This table collects 15 crystals of three elements together with their elastic constant C13, minimum optical phonon frequency and elastic constant C12. The values come from calculations with r2SCAN, run in the unnamed plane-wave code.

\begin{tabular}{lrrrr}
\hline
crystal & structure & C13 (GPa) & min. optical phonon at Γ (cm⁻¹) & C12 (GPa) \\
\hline
Mg2Ni3N & R-3m & 85.3 & -304.5 & 108 \\
NaLiTe & P4/nmm & 15.5 & 72.4 & 5 \\
Ti3Ta3Al2 & R32 & 119.9 & 72.7 & 111 \\
GeSn5N8 & I-4 & 82.2 & 84.4 & 97 \\
MgSiAs2 & I-42d & 54.1 & 85.8 & 45 \\
TaMoN & R3m & 236.7 & 92.6 & 264 \\
Ta2CuRu & I4/mmm & 189.7 & 112.0 & 231 \\
Ta3NbC4 & P4/mmm & 128.1 & 118.0 & 255 \\
TiTaCo6 & P-6m2 & 146.5 & 126.0 & 182 \\
Hf2PC & P-3m1 & 103.3 & 126.2 & 111 \\
TiCo6Mo & P-6m2 & 146.2 & 147.2 & 183 \\
Ti3NbN4 & P4/mmm & 129.3 & 152.8 & 249 \\
Y3AlO6 & R3 & 95.1 & 162.0 & 149 \\
ZrV2C3 & I4/mmm & 120.5 & 201.8 & 158 \\
ScAlO3 & R-3 & 123.7 & 237.4 & 174 \\
\hline
\end{tabular}

Of all the crystals in the table, TaMoN has the highest elastic constant C12, 264 GPa, and NaLiTe has the lowest, 5 GPa. As a general tendency, the elastic constant C13 is higher where the elastic constant C12 is higher. Ta3NbC4 and TiTaCo6 go against this. With 255 GPa, Ta3NbC4 has the higher elastic constant C12 (for TiTaCo6 it is 182 GPa), but the elastic constant C13 of Ta3NbC4, 128.1 GPa, is lower than that of TiTaCo6, 146.5 GPa. If you take only the 5 crystals that contain tantalum, their elastic constant C12 averages 209 GPa, compared with 128 GPa for the rest.

If you spot a negative number among the phonon frequencies below, read it as an imaginary frequency. Imaginary frequencies mean the structure is not stable in the form shown.